This entry covers 17 crystals that contain carbon. Their density, formation energy and volume per atom come from SevenNet-0 calculations run in SevenNet 0.13.0. The mean atomic mass needs no calculation, since the formula alone fixes it.

```
crystal     structure  density (g/cm³)  formation energy (eV/atom)  mean atomic mass (u)  volume per atom (Å³)
SiSnC            P3m1              5.1                       0.544                  52.9                  17.3
Si6GeC3            Cm              3.2                       0.301                  27.7                  14.2
TaSi5Ge3C3         Cm              5.2                       0.112                  47.9                  15.2
Si3GeC4          P3m1              3.8                       0.111                  25.6                  11.2
Si7SnC8            Cm              3.8                      -0.087                  25.7                  11.2
MnMoCN          P-6m2              7.6                      -0.139                  44.2                   9.6
Zr3NbGe2C2       Cmm2              5.5                      -0.185                  67.0                  20.3
HfSiC2         Pmc2_1              7.5                      -0.265                  57.6                  12.8
ScZrRu6C2      P4/mmm              9.3                      -0.343                  76.7                  13.7
TaNb5C6         P-62m              8.7                      -0.453                  59.8                  11.4
Zr3C           P6_322              6.2                      -0.487                  71.4                  19.2
Sc3CoBC3           Cm              4.3                      -0.556                  30.1                  11.6
Hf5Al2C3         R-3m             10.2                      -0.795                  98.2                  16.1
ZrHfC2           R-3m              9.5                      -0.930                  73.4                  12.9
Hf4CN            P2/c             12.5                      -0.988                 123.3                  16.4
Ti4C3N          Pm-3m              5.0                      -1.166                  30.2                  10.0
ZrHfCO         P4/mmm             10.0                      -1.680                  74.4                  12.3
```

A higher density tends to come with a higher mean atomic mass in this table. MnMoCN does not fit this tendency. Its density is higher than that of Zr3NbGe2C2 (7.6 g/cm³ against 5.5 g/cm³), yet its mean atomic mass is lower (44.2 u against 67.0 u).

The lower density of Zr3NbGe2C2 comes from the room its atoms take up, 20.3 Å³ per atom against 9.6 Å³ for MnMoCN. This outweighs their greater mass, since density is mean atomic mass divided by volume per atom. The density ranges from 3.2 g/cm³ for Si6GeC3 up to 12.5 g/cm³ for Hf4CN. On average, the density comes to 9.9 g/cm³ for the 5 crystals that contain hafnium and to 5.6 g/cm³ for the remaining ones. Whether all of these crystals can be made is not something these calculations show. A few of them exist only on paper.